This table covers 9 crystals of two elements. The columns give density, Young's modulus and volume per atom, calculated with LAK in VASP 6.6.1.

```json
[
  {"crystal": "WO3", "structure": "ReO3 type", "density (g/cm³)": 6.93, "Young's modulus (GPa)": 341.49, "volume per atom (Å³)": 13.89},
  {"crystal": "WO3", "structure": "P4/nmm", "density (g/cm³)": 6.76, "Young's modulus (GPa)": 228.92, "volume per atom (Å³)": 14.23},
  {"crystal": "HfC", "structure": "rock salt", "density (g/cm³)": 12.48, "Young's modulus (GPa)": 471.28, "volume per atom (Å³)": 12.67},
  {"crystal": "ScN", "structure": "rock salt", "density (g/cm³)": 4.21, "Young's modulus (GPa)": 404.77, "volume per atom (Å³)": 11.62},
  {"crystal": "AlP", "structure": "wurtzite", "density (g/cm³)": 2.32, "Young's modulus (GPa)": 137.31, "volume per atom (Å³)": 20.77},
  {"crystal": "LiMg", "structure": "CsCl type", "density (g/cm³)": 1.30, "Young's modulus (GPa)": 46.00, "volume per atom (Å³)": 20.03},
  {"crystal": "TiO2", "structure": "fluorite", "density (g/cm³)": 4.68, "Young's modulus (GPa)": 306.11, "volume per atom (Å³)": 9.44},
  {"crystal": "GeTe", "structure": "rock salt", "density (g/cm³)": 5.83, "Young's modulus (GPa)": 89.00, "volume per atom (Å³)": 28.50},
  {"crystal": "SiSn", "structure": "zinc blende", "density (g/cm³)": 4.29, "Young's modulus (GPa)": 104.98, "volume per atom (Å³)": 28.38}
]
```

The Young's modulus is highest for HfC (471.28 GPa) and lowest for LiMg (46.00 GPa). Sorted by Young's modulus, the crystals show a mostly falling volume per atom. A crystal with a higher Young's modulus usually has a smaller volume per atom. HfC does not follow this. Its Young's modulus is higher than that of TiO2, 471.28 GPa against 306.11 GPa. Yet its volume per atom is larger: 12.67 Å³ against 9.44 Å³. SiSn and LiMg form a further exception. SiSn has the higher Young's modulus (104.98 GPa, with 46.00 GPa for LiMg). Its volume per atom is nevertheless larger (28.38 Å³, with 20.03 Å³ for LiMg).